The maximum zone-centre phonon frequency without LO shift and entropy at 298 K shown for these 14 crystals of two elements come from PBEsol calculations run in VASP 6.6.1.

```json
[
  {"crystal": "HfB2", "structure": "P6/mmm", "max. phonon at Γ, no LO shift (cm⁻¹)": 825, "entropy at 298 K (J/(K·mol of atoms))": 14},
  {"crystal": "CrSi2", "structure": "P6_222", "max. phonon at Γ, no LO shift (cm⁻¹)": 483, "entropy at 298 K (J/(K·mol of atoms))": 17},
  {"crystal": "MoP", "structure": "WC type", "max. phonon at Γ, no LO shift (cm⁻¹)": 412, "entropy at 298 K (J/(K·mol of atoms))": 20},
  {"crystal": "AlNi", "structure": "C2/m", "max. phonon at Γ, no LO shift (cm⁻¹)": 391, "entropy at 298 K (J/(K·mol of atoms))": 25},
  {"crystal": "AlNi", "structure": "WC type", "max. phonon at Γ, no LO shift (cm⁻¹)": 373, "entropy at 298 K (J/(K·mol of atoms))": 25},
  {"crystal": "AlPt", "structure": "Pnma", "max. phonon at Γ, no LO shift (cm⁻¹)": 330, "entropy at 298 K (J/(K·mol of atoms))": 32},
  {"crystal": "Nb3Rh", "structure": "Pm-3n", "max. phonon at Γ, no LO shift (cm⁻¹)": 286, "entropy at 298 K (J/(K·mol of atoms))": 33},
  {"crystal": "NiRu3", "structure": "P-6m2", "max. phonon at Γ, no LO shift (cm⁻¹)": 285, "entropy at 298 K (J/(K·mol of atoms))": 28},
  {"crystal": "NiAs2", "structure": "Pa-3", "max. phonon at Γ, no LO shift (cm⁻¹)": 279, "entropy at 298 K (J/(K·mol of atoms))": 29},
  {"crystal": "TaCo3", "structure": "Cu3Au type", "max. phonon at Γ, no LO shift (cm⁻¹)": 267, "entropy at 298 K (J/(K·mol of atoms))": 28},
  {"crystal": "PbCl2", "structure": "Pnma", "max. phonon at Γ, no LO shift (cm⁻¹)": 220, "entropy at 298 K (J/(K·mol of atoms))": 45},
  {"crystal": "LiCl", "structure": "rock salt", "max. phonon at Γ, no LO shift (cm⁻¹)": 209, "entropy at 298 K (J/(K·mol of atoms))": 29},
  {"crystal": "CuI", "structure": "wurtzite", "max. phonon at Γ, no LO shift (cm⁻¹)": 153, "entropy at 298 K (J/(K·mol of atoms))": 45},
  {"crystal": "ZrHg3", "structure": "Cu3Au type", "max. phonon at Γ, no LO shift (cm⁻¹)": 136, "entropy at 298 K (J/(K·mol of atoms))": 50}
]
```

As a rule, the maximum zone-centre phonon frequency without LO shift is lower where the entropy at 298 K is higher, with some exceptions. One exception is AlPt. It has a higher entropy at 298 K than TaCo3, 32 J/(K·mol of atoms) against 28 J/(K·mol of atoms), but a higher maximum zone-centre phonon frequency without LO shift, 330 cm⁻¹ against 267 cm⁻¹.

A further exception: Nb3Rh has a higher entropy at 298 K than LiCl (33 J/(K·mol of atoms) against 29 J/(K·mol of atoms)), while the maximum zone-centre phonon frequency without LO shift of Nb3Rh (286 cm⁻¹) is higher than that of LiCl (209 cm⁻¹). At 825 cm⁻¹, the maximum zone-centre phonon frequency without LO shift of HfB2 is the highest in the table. That of ZrHg3, at 136 cm⁻¹, is the lowest.